The table lists the electron affinity and band gap of 8 films with (001) faces, calculated with AM05 in SIESTA.

| crystal | crystal structure | film | electron affinity (eV) | band gap (eV) |
|---|---|---|---|---|
| NaBr(001) | rock salt | 11.9 Å | 1.7 | 4.470 |
| PbF2(001) | Pnma | 11.7 Å | 2.0 | 4.349 |
| RbReO4(001) | I4_1/a | 9.7 Å | 3.1 | 4.237 |
| MgS(001) | rock salt | 10.4 Å | 2.6 | 2.815 |
| Ta2ZnO6(001) | P4_2/mnm | 18.3 Å | 4.5 | 2.326 |
| Si(001) | diamond | 5.4 Å, H-capped | 3.4 | 1.943 |
| ZnP2(001) | – | 14 Å, P at the surface | 3.2 | 1.581 |
| Sn(001) | diamond | 11.6 Å, H-capped | 4.2 | 0.440 |

Ta2ZnO6(001) has the largest electron affinity in the table, 4.5 eV, and NaBr(001) has the smallest, 1.7 eV. The electron affinity and the band gap tend to move in opposite directions: a larger electron affinity usually goes with a smaller band gap. An exception is Ta2ZnO6(001), whose electron affinity of 4.5 eV is larger than that of ZnP2(001) (3.2 eV), while its band gap, 2.326 eV, is larger than that of ZnP2(001), 1.581 eV.